**Overview of electron affinity and minimum direct gap for films with (010) faces**

For 9 films with (010) faces we calculated the electron affinity and minimum direct gap with PBEsol in SIESTA 5.4.2, and the results are in the table below. The structures used here come from an earlier relaxation with PBE.

| crystal | crystal structure | film | electron affinity (eV) | minimum direct gap (eV) |
|---|---|---|---|---|
| SiGeO4(010) | P2_1/c | 6.6 Å | 5.67 | 2.73 |
| Ba2LaTaO6(010) | C2/m | 6.1 Å | 1.63 | 2.67 |
| Al2GaIn2P5(010) | Cm | 4.0 Å | 3.63 | 2.12 |
| SiGeSn(010) | Cm | 4.2 Å, H-capped | 3.02 | 2.04 |
| AlBN2(010) | Cm | 4.1 Å | 3.70 | 1.36 |
| Ca4TeCI2(010) | C2/m | 8.3 Å | 1.65 | 1.20 |
| ZrTiS4(010) | P2_1/m | 7.5 Å | 5.29 | 1.05 |
| Sc2GaN3(010) | Immm | 9.0 Å | 3.13 | 0.97 |
| Lu2YN3(010) | Immm | 4.8 Å | 2.31 | 0.39 |

In terms of minimum direct gap, Lu2YN3(010) sits at the low end with 0.39 eV and SiGeO4(010) at the high end with 2.73 eV. In this table the minimum direct gap and the electron affinity do not seem to be related in any clear way. If we split the table, the 3 crystals that contain nitrogen average 0.91 eV in minimum direct gap, and the remaining ones 1.97 eV.